For 9 point defects in crystals that contain arsenic, we calculated the change in volume per atom and distance to the site's neighbours with PBEsol, using VASP, and collect the results in the following table.

| crystal | crystal structure | defect | change in volume (%) | mean distance to neighbours (Å) |
|---|---|---|---|---|
| Al2Ga2In3As7 | R3m | 4.76% Te | 1.714 | 2.777 |
| Al6SbAsP4 | Cm | Si-doped, cell of 36 atoms | 0.450 | 2.409 |
| In2AsP | P-4m2 | Te-doped, cell of 32 atoms | 3.198 | 2.884 |
| Ga6AsN5 | P3m1 | 16.7% Sn | 7.644 | 2.348 |
| Al2GaInSbAs3 | Pm | Te-doped, cell of 32 atoms | 0.484 | 2.740 |
| Au3AsS3 | R3c | Pb-doped, cell of 28 atoms | 1.141 | 2.728 |
| SbAsTe2S | R3m | Se-doped, cell of 35 atoms | 0.689 | 2.929 |
| Al2Ga2Sb3As | R3m | 8.33% Sn | 0.029 | 2.621 |
| Al2In2AsN3 | Pm | Si-doped, cell of 32 atoms | -0.517 | 2.463 |

Knowing the distance to the site's neighbours of a crystal in this set tells one little about its change in volume per atom. The distance to the site's neighbours is largest for Se-doped SbAsTe2S (2.929 Å) and smallest for Ga6AsN5 with 16.7% Sn (2.348 Å).